## Crystals that contain zirconium: transverse speed of sound and heat capacity at 300 K

For 12 crystals that contain zirconium, the transverse speed of sound and heat capacity at 300 K were calculated with r2SCAN in VASP, and the results are collected below.

```
crystal    structure  transverse speed of sound (km/s)  isobaric heat capacity at 300 K (J/(K·mol of atoms))
ZrSe         WC type                               3.3                                                  23.7
ZrPdSi          Pnma                               3.6                                                  22.9
ZrPtSi          Pnma                               3.2                                                  22.9
ZrS2           Fd-3m                               2.9                                                  22.7
ZrMoSi          Pnma                               3.9                                                  22.6
ZrSi            Cmcm                               4.1                                                  22.3
Ba2ZrTiO6      Fm-3m                               4.2                                                  20.9
Zr3HfO8        I-42m                               3.1                                                  19.3
ZrO2          P2_1/c                               4.0                                                  18.9
ZrAl2B6         R-3m                               5.5                                                  16.8
Zr2AlB6         R-3m                               6.1                                                  16.4
ZrB2          P6/mmm                               6.3                                                  16.2
```

On the whole, the transverse speed of sound is lower where the heat capacity at 300 K is higher, although the rule is not strict. Not every pair fits, however. Compared with ZrS2, ZrSe has the higher heat capacity at 300 K, 23.7 J/(K·mol of atoms) against 22.7 J/(K·mol of atoms), and still its transverse speed of sound of 3.3 km/s is higher than the 2.9 km/s of ZrS2. Among these crystals, ZrS2 has the lowest transverse speed of sound, 2.9 km/s, and ZrB2 the highest, 6.3 km/s.